**Calculated change in volume per atom, maximum gap near the Fermi level and distance to the site's neighbours of point defects in crystals that contain silicon**

Calculations with PBEsol in GPAW provided the change in volume per atom, maximum gap near the Fermi level and distance to the site's neighbours of 7 point defects in crystals that contain silicon, which are listed in the table below.

| crystal | crystal structure | defect | change in volume (%) | max. gap near the Fermi level (eV) | mean distance to neighbours (Å) |
|---|---|---|---|---|---|
| Si7Ge | I-42m | P-doped, cell of 32 atoms | -0.856 | 0.3 | 2.341 |
| SiC | wurtzite | O-doped, cell of 36 atoms | 0.625 | 1.9 | 1.998 |
| Si3N4 | P6_3/m | 6.25% O | 0.683 | 3.9 | 1.809 |
| Si7Ge5 | Cm | 7.14% Al | 0.937 | 0.3 | 2.452 |
| SiGeO4 | Cmmm | 12.5% N, +1% biaxial strain in the (001) plane | 1.037 | 1.3 | 1.877 |
| SiGe2 | F222 | Sb-doped, −1% biaxial strain in the (110) plane, cell of 30 atoms | 1.581 | 0.2 | 2.625 |
| SiO2 | P3_221 | 5.56% F | 5.494 | 3.2 | 2.099 |

Crystals with a larger distance to the site's neighbours tend to have a smaller maximum gap near the Fermi level. One counterexample is SiO2 with 5.56% F, whose distance to the site's neighbours of 2.099 Å is larger than that of SiGeO4 with 12.5% N (1.877 Å). Its maximum gap near the Fermi level of 3.2 eV is nevertheless larger than the 1.3 eV found for SiGeO4 with 12.5% N. The 4 crystals that contain germanium have a mean maximum gap near the Fermi level of 0.5 eV, while the others average 3.0 eV.